**Results for point defects in crystals that contain silicon: distance to the site's neighbours and change in volume per atom**

For 14 point defects in crystals that contain silicon, the distance to the site's neighbours and change in volume per atom were calculated with r2SCAN, using the unnamed plane-wave code, and are collected in the table.

| crystal | crystal structure | defect | mean distance to neighbours (Å) | change in volume (%) |
|---|---|---|---|---|
| SiO2 | rutile | 12.5% Na | 2.04 | 6.13 |
| Si3C | R3m | 11.1% B | 2.06 | 1.11 |
| Si9Ge | Cm | 3.7% B | 2.07 | -3.05 |
| SiC | P6_3mc | 12.5% Sn | 2.08 | 6.51 |
| Si5Sn | P-3m1 | 2.5% P | 2.40 | -0.26 |
| SiGe13 | R3m | 2.56% Ga | 2.43 | -0.04 |
| SrAl2GaSi | P-3m1 | Au-doped, cell of 40 atoms | 2.58 | -0.01 |
| SiGe | P2_1 | Sb-doped, cell of 32 atoms | 2.61 | 1.68 |
| BaSi2 | Pnma | 6.25% F | 2.62 | -2.05 |
| Si3Ge6SnPb2 | P31m | Sb-doped, cell of 36 atoms | 2.63 | 0.06 |
| SiSn9 | R3m | 3.7% Al | 2.63 | -1.29 |
| PtIrSi2 | Pmn2_1 | 25% Ru | 2.64 | -0.55 |
| SiGe5Sn4 | Imm2 | 25% Sb | 2.65 | 1.51 |
| Sr3SiO | Pnma | 25% P | 2.85 | 9.53 |

Of the listed crystals, Sr3SiO with 25% P has the largest change in volume per atom, at 9.53 %, and Si9Ge with 3.7% B the smallest, at -3.05 %. Across the table, the distance to the site's neighbours shows no clear dependence on the change in volume per atom.